Calculations with PBE in SIESTA 5.4.2 gave formation energy and volume per atom for 10 crystals of three elements. The table collects the results.

```
crystal,structure,formation energy (eV/atom),volume per atom (Å³)
ZrTi2B6,R-3m,-1.0513,9.2
CrSnO3,R3c,-1.5736,11.5
NiPdSi2,P4mm,-0.4217,13.2
TaNbMo2,Heusler,-0.1567,16.9
Pd2BiSb,P-6m2,-0.3267,22.6
LiMgSn,half-Heusler,-0.1075,22.7
Hf4Se3S5,Cm,-1.5990,24.2
NaInSe2,R-3m,-0.8697,25.2
PSe2F,Amm2,-0.4422,28.2
BaSrBi6,P4/mmm,-0.5291,33.8
```

Sorting the table by the formation energy does not bring the volumes per atom into any clear order. The formation energy hardly separates CrSnO3 (-1.5736 eV/atom) from Hf4Se3S5 (-1.5990 eV/atom). The volume per atom does, at 11.5 Å³ against 24.2 Å³.